### Crystals of space group C222_1 that contain phosphorus compared by volume per atom, lattice parameter c and formation energy

We calculate the volume per atom, lattice parameter c and formation energy of 6 crystals of space group C222_1 that contain phosphorus with PET-MAD-S 1.6 in UPET 0.3.1 and collect the values in the table below.

```json
[
  {"crystal": "AlGa2AsP2", "volume per atom (Å³)": 21.131, "c (Å)": 5.531, "formation energy (eV/atom)": -0.5537},
  {"crystal": "Al3AsP2", "volume per atom (Å³)": 21.288, "c (Å)": 5.542, "formation energy (eV/atom)": -0.6917},
  {"crystal": "In3AsP2", "volume per atom (Å³)": 26.593, "c (Å)": 5.969, "formation energy (eV/atom)": -0.3753},
  {"crystal": "In3As2P", "volume per atom (Å³)": 27.480, "c (Å)": 6.032, "formation energy (eV/atom)": -0.3765},
  {"crystal": "AlGaInSb2P", "volume per atom (Å³)": 27.744, "c (Å)": 6.036, "formation energy (eV/atom)": -0.2938},
  {"crystal": "In3SbP2", "volume per atom (Å³)": 28.470, "c (Å)": 6.100, "formation energy (eV/atom)": -0.2917}
]
```

Ranked by the lattice parameter c or by the volume per atom, the crystals come out in identical order. The mean lattice parameter c is 5.703 Å for the 3 crystals that contain aluminium and 6.034 Å for all others.